The elastic constant C44, entropy at 298 K, basal-plane thermal expansion coefficient at 300 K and heat capacity at 300 K of 11 crystals of two elements were obtained from PET-OMAD-S calculations run in UPET, and the results are tabulated here.

| crystal | C44 (GPa) | entropy at 298 K (J/(K·mol of atoms)) | basal-plane thermal expansion coefficient at 300 K (×10⁻⁶/K) | isobaric heat capacity at 300 K (J/(K·mol of atoms)) |
|---|---|---|---|---|
| ZrAu2 (I4/mmm) | 64 | 42 | 14.3 | 24.89 |
| Ca2Bi (I4/mmm) | 20 | 42 | 22.4 | 24.76 |
| SrZn5 (P6/mmm) | 43 | 40 | 26.2 | 25.10 |
| TaAs2 (I4/mmm) | 73 | 37 | 10.7 | 24.49 |
| BaO (NiAs type) | 24 | 34 | 17.2 | 23.93 |
| NiRh3 (P-6m2) | 84 | 31 | 10.4 | 23.93 |
| AlAs (wurtzite) | 30 | 28 | 3.7 | 22.18 |
| Al3Ni2 (P-3m1) | 88 | 24 | 11.9 | 22.31 |
| CrSi2 (P6_222) | 129 | 18 | 9.0 | 20.64 |
| GaN (wurtzite) | 87 | 17 | 3.8 | 17.99 |
| NbN (I4_1md) | 168 | 16 | 8.1 | 19.13 |

The highest elastic constant C44 in the table, 168 GPa, was found for NbN. The lowest, 20 GPa, was found for Ca2Bi. Crystals with a higher elastic constant C44 mostly had a lower entropy at 298 K. ZrAu2 and BaO went against this. With an elastic constant C44 of 64 GPa, ZrAu2 exceeded BaO, at 24 GPa, yet the entropy at 298 K of ZrAu2 was 42 J/(K·mol of atoms) and thus higher than the 34 J/(K·mol of atoms) of BaO.